## Table of mean nearest-neighbour distance, band gap and density for crystals that contain tin

The table below gives the mean nearest-neighbour distance, band gap and density of 8 crystals that contain tin, calculated with HSEsol in VASP 6.6.1. The mean atomic mass follows from the formula of each crystal and was not calculated.

```json
[
  {"crystal": "Cu3Sn", "structure": "Fm-3m", "mean nearest-neighbour distance (Å)": 2.62, "band gap (eV)": 0.00, "density (g/cm³)": 9.234, "mean atomic mass (u)": 77.34},
  {"crystal": "Au3Sn", "structure": "Fm-3m", "mean nearest-neighbour distance (Å)": 2.89, "band gap (eV)": 0.00, "density (g/cm³)": 15.923, "mean atomic mass (u)": 177.41},
  {"crystal": "Pd3Sn", "structure": "Fm-3m", "mean nearest-neighbour distance (Å)": 2.73, "band gap (eV)": 0.00, "density (g/cm³)": 11.657, "mean atomic mass (u)": 109.49},
  {"crystal": "Sn2PbTe3", "structure": "P-3m1", "mean nearest-neighbour distance (Å)": 3.15, "band gap (eV)": 0.36, "density (g/cm³)": 7.215, "mean atomic mass (u)": 137.90},
  {"crystal": "Cd2SnPbP4", "structure": "I-4", "mean nearest-neighbour distance (Å)": 2.52, "band gap (eV)": 0.67, "density (g/cm³)": 5.506, "mean atomic mass (u)": 84.33},
  {"crystal": "ZnSnAs2", "structure": "I-42d", "mean nearest-neighbour distance (Å)": 2.49, "band gap (eV)": 0.77, "density (g/cm³)": 5.629, "mean atomic mass (u)": 83.48},
  {"crystal": "Zn2GeSnAs4", "structure": "I-4", "mean nearest-neighbour distance (Å)": 2.45, "band gap (eV)": 0.95, "density (g/cm³)": 5.524, "mean atomic mass (u)": 77.72},
  {"crystal": "CdSnP2", "structure": "I-42d", "mean nearest-neighbour distance (Å)": 2.51, "band gap (eV)": 1.23, "density (g/cm³)": 4.909, "mean atomic mass (u)": 73.27}
]
```

- If we sort the table by mean nearest-neighbour distance, Sn2PbTe3 comes out on top with 3.15 Å and Zn2GeSnAs4 at the bottom with 2.45 Å.
- Compare mean nearest-neighbour distance and band gap and you find that the larger the mean nearest-neighbour distance, the smaller the band gap, in most but not all cases.
- The tendency does not hold everywhere. Take Sn2PbTe3 and Cu3Sn: Sn2PbTe3 has the larger mean nearest-neighbour distance, 3.15 Å against 2.62 Å, but its band gap of 0.36 eV is larger than the 0.00 eV of Cu3Sn.